# The lattice thermal conductivity at 300 K, density and maximum zone-centre phonon frequency without LO shift of crystals that contain phosphorus

The 12 crystals that contain phosphorus in the table below are compared by their lattice thermal conductivity at 300 K, density and maximum zone-centre phonon frequency without LO shift, which were computed with the unnamed plane-wave code at the r2SCAN level.

| crystal | structure | lattice thermal conductivity at 300 K (W/(m K)) | density (g/cm³) | max. phonon at Γ, no LO shift (cm⁻¹) |
|---|---|---|---|---|
| In4SbAs2P | R3m | 13 | 5.4 | 308.85 |
| In7As6P | R3m | 22 | 5.4 | 316.29 |
| In5As3P2 | R3m | 27 | 5.2 | 325.04 |
| In5AsP4 | Imm2 | 38 | 4.9 | 334.82 |
| Cu2AgPSe4 | I-42m | 1 | 5.6 | 364.28 |
| Ga5InP6 | P3m1 | 50 | 4.3 | 390.35 |
| AlP | zinc blende | 107 | 2.3 | 439.29 |
| Al4GaP5 | I-4 | 43 | 2.7 | 441.41 |
| Al6Sb2AsP3 | P3m1 | 31 | 3.3 | 451.81 |
| Al3GaIn2P6 | P3m1 | 35 | 3.5 | 460.97 |
| Al3AsP2 | P-4m2 | 49 | 2.8 | 473.45 |
| CdSiP2 | I-42d | 13 | 4.0 | 477.28 |

In most cases, the crystals with a higher lattice thermal conductivity at 300 K are the ones whose density is lower, so the two properties tend to change in opposite directions. Ga5InP6 does not follow this trend, however: its lattice thermal conductivity at 300 K is higher than that of Al6Sb2AsP3 (50 W/(m K) against 31 W/(m K)), yet its density, 4.3 g/cm³, is higher than the 3.3 g/cm³ of Al6Sb2AsP3.

The same kind of deviation also appears for In5As3P2 and CdSiP2. Although In5As3P2 has the higher lattice thermal conductivity at 300 K, with 27 W/(m K) compared to 13 W/(m K) for CdSiP2, its density is higher, at 5.2 g/cm³ against 4.0 g/cm³. Taking only the 5 crystals that contain aluminium, the mean lattice thermal conductivity at 300 K is 53 W/(m K), while for the remaining crystals it is 23 W/(m K).

However, such calculations say nothing about whether all of these crystals can be made, and some exist only as theoretical structures.